# Table of Fermi velocity, elastic constant C44 and elastic constant C12 for crystals with the rock-salt structure

Using LDA as implemented in CP2K, the Fermi velocity, elastic constant C44 and elastic constant C12 of 11 crystals with the rock-salt structure were calculated. The results are shown below.

```
crystal,mean Fermi velocity (×10⁵ m/s),C44 (GPa),C12 (GPa)
InSe,9.18,15.4,47.9
ScSe,6.97,27.3,26.1
VC,4.91,212.0,149.8
HgO,3.42,19.6,148.0
InS,8.23,17.2,61.8
ScSb,7.05,25.7,23.6
VN,4.63,138.9,177.7
ZrS,8.66,35.9,47.1
YSe,9.09,16.5,22.4
ZrC,5.63,162.6,115.1
GeSn,13.76,10.2,26.6
```

The Fermi velocity ranges from 3.42 ×10⁵ m/s for HgO to 13.76 ×10⁵ m/s for GeSn. The elastic constant C44 and the Fermi velocity tend to move in opposite directions: a higher elastic constant C44 usually comes with a lower Fermi velocity. For ZrS (elastic constant C44 35.9 GPa, Fermi velocity 8.66 ×10⁵ m/s) and HgO (elastic constant C44 19.6 GPa, Fermi velocity 3.42 ×10⁵ m/s), the tendency fails: the higher elastic constant C44 belongs to ZrS, yet its Fermi velocity is higher.